Computed distance to the site's neighbours and change in volume per atom of point defects in crystals that contain nitrogen

We computed distance to the site's neighbours and change in volume per atom with LDA in CP2K 2026.2 for 14 point defects in crystals that contain nitrogen, and the table gives the results.

| crystal | crystal structure | defect | mean distance to neighbours (Å) | change in volume (%) |
|---|---|---|---|---|
| YSc2InN4 | Pmm2 | 25% C, +2% biaxial strain in the (001) plane | 2.3532 | 1.563 |
| AlIn3P3N | Amm2 | 16.7% Ge | 2.3005 | 0.224 |
| YSc2Al2N5 | R3m | 6.67% C | 2.2860 | 0.683 |
| B4AsN3 | Pmm2 | 25% Ge | 2.2827 | 48.311 |
| Zr3Ti4N7 | Immm | 25% Sn | 2.2812 | 6.147 |
| ZrTi3N4 | Cmmm | 25% O | 2.2242 | 0.872 |
| MoN | P6_3mc | 12.5% O | 2.2052 | 0.250 |
| Sc2AlN3 | P2/m | 16.7% C | 2.1821 | 1.979 |
| Al2Ga3InN6 | P3m1 | 16.7% C | 2.0984 | 1.128 |
| GaInSbN | P3m1 | 11.1% Sn | 2.0960 | 1.775 |
| Ge3N4 | Fd-3m | O-doped, cell of 28 atoms | 2.0442 | 1.093 |
| GaN | Cmc2_1 | Mg-doped, +1.2% biaxial strain in the (11-20) plane, cell of 32 atoms | 2.0437 | 0.245 |
| NaNO3 | R-3c | 16.7% F | 1.9814 | 3.588 |
| SiC2N4 | Pn-3m | Ga-doped, cell of 56 atoms | 1.8434 | 2.032 |

There is no obvious pattern linking the change in volume per atom to the distance to the site's neighbours in these results. If we split the table, the 3 crystals that contain scandium average 2.2738 Å in distance to the site's neighbours, the remaining ones 2.1274 Å. At one end of the distance to the site's neighbours range we find YSc2InN4 with 25% C with 2.3532 Å, and at the other end Ga-doped SiC2N4 with 1.8434 Å.